Using the unnamed code and rVV10, we calculated the lattice parameter a, band gap and minimum optical phonon frequency of 14 crystals of space group R3 that contain selenium, and the table that follows lists them for each crystal.

| crystal | a (Å) | band gap (eV) | min. optical phonon at Γ (cm⁻¹) |
|---|---|---|---|
| GaAsP2Se6 | 6.741 | 0.51 | 33.49 |
| Sn3TeSe5 | 6.931 | 0.00 | 48.36 |
| Sn3Te5Se | 7.605 | 0.00 | 48.67 |
| Hf3SeS5 | 6.387 | 0.88 | 51.21 |
| Hf3Te5Se | 6.884 | 0.00 | 53.22 |
| Zr3SeS5 | 6.445 | 0.71 | 59.36 |
| Zn2SiGeSe6 | 6.504 | 0.00 | 59.90 |
| Sn3SeS5 | 6.535 | 0.81 | 64.46 |
| Zr3Te5Se | 6.887 | 0.00 | 65.59 |
| Ti3Te5Se | 6.566 | 0.00 | 84.99 |
| Ti3SeS5 | 5.995 | 0.00 | 85.01 |
| Mo3Te5Se | 6.234 | 0.24 | 92.01 |
| Nb3SeS5 | 5.940 | 0.00 | 92.60 |
| Cr2SiGeSe6 | 6.384 | 0.71 | 97.79 |

As for the lattice parameter a, the two ends of the range are marked by Sn3Te5Se with 7.605 Å and by Nb3SeS5 with 5.940 Å. There is a general tendency in the table for the lattice parameter a to decrease as the minimum optical phonon frequency increases. Contrary to this tendency, Zr3Te5Se has a higher minimum optical phonon frequency than Hf3SeS5 (65.59 cm⁻¹ against 51.21 cm⁻¹), while its lattice parameter a is larger (6.887 Å against 6.387 Å). Consider the series Ti3SeS5 5.995 Å, Zr3SeS5 6.445 Å, Hf3SeS5 6.387 Å, in which a single element is replaced by the next one down its group. The lattice parameter a goes up at some steps and down at others. If we split the table into the 3 crystals that contain tin and the remaining ones, the mean lattice parameter a is 7.024 Å for the first group and 6.452 Å for the second.